Calculated minimum optical phonon frequency, lattice parameter b and lattice parameter c of crystals of space group Ibam

For 7 crystals of space group Ibam, the table gives the minimum optical phonon frequency, lattice parameter b and lattice parameter c. The calculations used PET-OMat-S as implemented in UPET.

| crystal | min. optical phonon at Γ (cm⁻¹) | b (Å) | c (Å) |
|---|---|---|---|
| Ca2ZnBi2 | 42.8 | 13.3284 | 6.67 |
| Sr2ZnP2 | 76.2 | 12.5518 | 6.22 |
| Sr2HgP2 | 40.2 | 12.3569 | 6.35 |
| Sr2CdP2 | 70.6 | 12.3212 | 6.27 |
| Lu2Ru3Si5 | 68.9 | 12.1266 | 5.54 |
| Lu2Fe3Si5 | 82.0 | 11.6881 | 5.32 |
| Li3FeN2 | 145.2 | 9.6008 | 4.70 |

The minimum optical phonon frequency ranges from 40.2 cm⁻¹ for Sr2HgP2 to 145.2 cm⁻¹ for Li3FeN2. There is a tendency for the lattice parameter c to decrease as the minimum optical phonon frequency increases. An exception is Ca2ZnBi2. Its minimum optical phonon frequency is higher than that of Sr2HgP2 (42.8 cm⁻¹ against 40.2 cm⁻¹), but its lattice parameter c is larger: 6.67 Å against 6.35 Å. Going down the group, the minimum optical phonon frequency drops step by step: Sr2ZnP2 76.2 cm⁻¹, Sr2CdP2 70.6 cm⁻¹, Sr2HgP2 40.2 cm⁻¹.